Here are work function, density of states near the Fermi level and mean nearest-neighbour distance for 9 films with (001) faces. None of these are measured. They were calculated with PBE in VASP.

\begin{tabular}{lrrrrr}
\hline
crystal & crystal structure & film & work function (eV) & DOS within 0.2 eV of the Fermi level (states/eV per atom) & mean nearest-neighbour distance (Å) \\
\hline
AlCu(001) & Pmmn & 5.2 Å & 3.77 & 0.331 & 2.5602 \\
NiSb2(001) & Pnnm & 11.7 Å & 4.56 & 0.545 & 2.5078 \\
Hf5CN4(001) & I4/m & 9.1 Å & 2.35 & 0.284 & 2.1819 \\
VC(001) & rock salt & 6.3 Å & 4.07 & 0.603 & 2.0144 \\
CrMoSiGe(001) & P2\_1 & 9.7 Å & 4.21 & 0.684 & 2.4460 \\
Al3Pt4Si(001) & – & 10 Å, Si at the surface & 4.75 & 0.370 & 2.5349 \\
CuS(001) & Cmcm & 13.7 Å & 3.74 & 0.232 & 2.2148 \\
Rh(001) & fcc & 7.7 Å & 5.11 & 2.060 & 2.6573 \\
AlCo2Bi(001) & P2\_1 & 5.0 Å & 4.05 & 1.934 & 2.4225 \\
\hline
\end{tabular}

As a rule, a larger work function comes with a higher density of states near the Fermi level. The rule is not strict. Compare Al3Pt4Si(001) with AlCo2Bi(001). Al3Pt4Si(001) has the larger work function: 4.75 eV against 4.05 eV. Its density of states near the Fermi level is lower, though: 0.370 states/eV per atom against 1.934 states/eV per atom.